## Calculated Debye temperature, maximum zone-centre phonon frequency without LO shift, elastic constant C12 and elastic constant C13, crystals of three elements

The table lists Debye temperature, maximum zone-centre phonon frequency without LO shift, elastic constant C12 and elastic constant C13 for 16 crystals of three elements. We compute all values with EAM in LAMMPS.

```
crystal    structure  elastic Debye temperature (K)  max. phonon at Γ, no LO shift (cm⁻¹)  C12 (GPa)  C13 (GPa)
Fe3Co4Ni5     P4/mmm                          398.4                                310.67      143.8        143
FeNi6Pt       P4/mmm                          376.0                                308.34      158.5        164
Al2Co2Cu        R-3m                          352.6                                303.52       62.4         58
Co6NiPt       P4/mmm                          344.9                                302.58      161.0        162
TiCo2Ag        P-6m2                          335.2                                302.04      118.5         87
CoNiCu2        I-4m2                          408.0                                301.17      119.8        122
Fe5Co4Pd        P4/m                          404.7                                293.75      107.2        168
FeCo2Pd         P4mm                          338.2                                290.53      114.6        163
Al2CuAg          R3m                          325.4                                286.80       88.6         78
Ti2AlCu         P3m1                          330.6                                284.24       82.8         54
Al9CuAg2      P4/mmm                          351.9                                282.73       86.0         83
CoNiPt        P4/nmm                          289.8                                282.63      138.5        175
Co2Cu2Ag         R3m                          298.0                                274.09      103.0         89
FeNi2Au         R-3m                          246.2                                268.32      106.8         95
FeCo6Pt7      P4/mmm                          285.9                                243.88      162.9        209
NiPt2W        P4/mmm                          219.3                                210.35      214.1        206
```

Fe3Co4Ni5 has the highest maximum zone-centre phonon frequency without LO shift in the table, at 310.67 cm⁻¹, and NiPt2W the lowest, at 210.35 cm⁻¹. We see a general tendency for a higher Debye temperature to go with a higher maximum zone-centre phonon frequency without LO shift. Not every pair follows the pattern. For CoNiCu2 and FeNi6Pt, the Debye temperatures are 408.0 K and 376.0 K, so CoNiCu2 has the higher Debye temperature, yet the maximum zone-centre phonon frequencies without LO shift are 301.17 cm⁻¹ and 308.34 cm⁻¹, and the maximum zone-centre phonon frequency without LO shift of CoNiCu2 is the lower one. One more counterexample comes from Fe5Co4Pd and Al2Co2Cu. For Debye temperature, we get 404.7 K for Fe5Co4Pd and 352.6 K for Al2Co2Cu. For maximum zone-centre phonon frequency without LO shift, we get 293.75 cm⁻¹ for Fe5Co4Pd and 303.52 cm⁻¹ for Al2Co2Cu. So Fe5Co4Pd has the higher Debye temperature but the lower maximum zone-centre phonon frequency without LO shift.